# Calculated density of states near the Fermi level and Fermi velocity of crystals of space group I4mm

Calculated values (PBE, SIESTA 5.4.2) of the density of states near the Fermi level and Fermi velocity for 10 crystals of space group I4mm follow. Relaxation of the structures was done first, with PBEsol.

| crystal | DOS within 0.2 eV of the Fermi level (states/eV per atom) | mean Fermi velocity (×10⁵ m/s) |
|---|---|---|
| CoNiRu | 1.412 | 3.0 |
| AlCoNi | 1.396 | 1.8 |
| CoRhRu | 1.283 | 3.8 |
| CoIrRu | 1.234 | 4.0 |
| FeCoNi | 1.064 | 2.7 |
| CoNiPd | 1.041 | 3.2 |
| ZrTaCu | 0.927 | 3.3 |
| YNbPd | 0.878 | 2.6 |
| AlFeMo | 0.733 | 2.9 |
| AlCoAg | 0.491 | 4.2 |

Of all entries, AlCoAg has the highest Fermi velocity, at 4.2 ×10⁵ m/s, and AlCoNi the lowest, at 1.8 ×10⁵ m/s. In this table, density of states near the Fermi level and Fermi velocity show no clear relation.